All values in the table are calculated results: the linear thermal expansion coefficient at 300 K and Debye temperature of 9 crystals with the fcc structure, obtained with PET-OMAD-S in UPET 0.3.1.

| crystal | linear thermal expansion at 300 K (×10⁻⁶/K) | elastic Debye temperature (K) |
|---|---|---|
| Y | 12.18 | 231.69 |
| Pt | 9.47 | 185.89 |
| Pb | 31.66 | 91.08 |
| Sr | 23.60 | 133.97 |
| Cu | 15.73 | 350.79 |
| Fe | 11.12 | 705.03 |
| Ir | 6.95 | 462.06 |
| Ag | 17.03 | 254.23 |
| Au | 16.72 | 125.97 |

Crystals with a higher Debye temperature mostly have a smaller linear thermal expansion coefficient at 300 K. This does not hold for Cu and Pt, though: the Debye temperature of Cu is higher (350.79 K compared with 185.89 K), yet its linear thermal expansion coefficient at 300 K is larger than that of Pt (15.73 ×10⁻⁶/K compared with 9.47 ×10⁻⁶/K).